What follows is a table of degree of spin polarisation near the Fermi level and density of states near the Fermi level for 9 crystals that contain cobalt, computed with PBEsol in GPAW. Mean atomic mass in the table comes from the formula, not from the calculations.

```
crystal              mean atomic mass (u)  degree of spin polarisation (%)  DOS within 0.2 eV of the Fermi level (states/eV per atom)
Co3GeSnS2 (R-3m)                    61.75                             10.4                                                       0.60
CoNi2Ru3Si3 (I-4m2)                 62.64                             17.6                                                       1.09
Fe4CoNi3 (I4/mmm)                   57.30                             25.3                                                       0.90
Co5NiRu2 (P4/mmm)                   69.44                             27.4                                                       1.32
CaCo2P2 (I4/mmm)                    43.98                             28.6                                                       0.57
Co2Rh (I4/mcm)                      73.59                             35.3                                                       1.22
CoCu2GeS4 (I-42m)                   48.36                             48.1                                                       0.50
CoNi2Cu (F-43m)                     59.97                             66.8                                                       1.08
Co2Pd (I4/mcm)                      74.76                             76.9                                                       1.24
```

For these crystals, knowing the mean atomic mass tells you little about the degree of spin polarisation near the Fermi level. The highest degree of spin polarisation near the Fermi level in the table belongs to Co2Pd at 76.9 %, and the lowest to Co3GeSnS2 at 10.4 %.